**Volume per atom and formation energy in a set of crystals of two elements**

Here are volume per atom and formation energy for 17 crystals of two elements. Every value was calculated with HSE06, using VASP 6.6.1.

| crystal | volume per atom (Å³) | formation energy (eV/atom) |
|---|---|---|
| CuPd (CsCl type) | 13.5 | -0.218 |
| Al2Cu (antifluorite) | 15.9 | -0.166 |
| GeO2 (P3_221) | 14.1 | -1.745 |
| CuAu (CsCl type) | 14.8 | -0.075 |
| SnO2 (P6_322) | 24.8 | -1.338 |
| SnO2 (P6_222) | 22.8 | -1.321 |
| Ga6Mo (Fm-3m) | 16.9 | 0.098 |
| SrO (P6_3/mmc) | 20.3 | -2.735 |
| PdTe (rock salt) | 21.2 | -0.392 |
| Ga2Te3 (Cc) | 31.9 | -0.420 |
| SrPb2 (CdI2 type) | 35.1 | -0.433 |
| PtS (P4_2/m) | 17.0 | -0.586 |
| ZrS (rock salt) | 17.4 | -1.489 |
| HfPd3 (Cu3Au type) | 15.7 | -1.035 |
| YN (rock salt) | 14.5 | -1.898 |
| SnS (rock salt) | 24.3 | -0.329 |
| TiSe2 (Pca2_1) | 20.1 | -1.035 |

Formation energy and volume per atom show no clear relation here. For SrO the formation energy is -2.735 eV/atom, the lowest in the set, whereas Ga6Mo reaches 0.098 eV/atom, the highest. Mean formation energy: -1.785 eV/atom for the 4 crystals that contain oxygen, -0.614 eV/atom for all the others.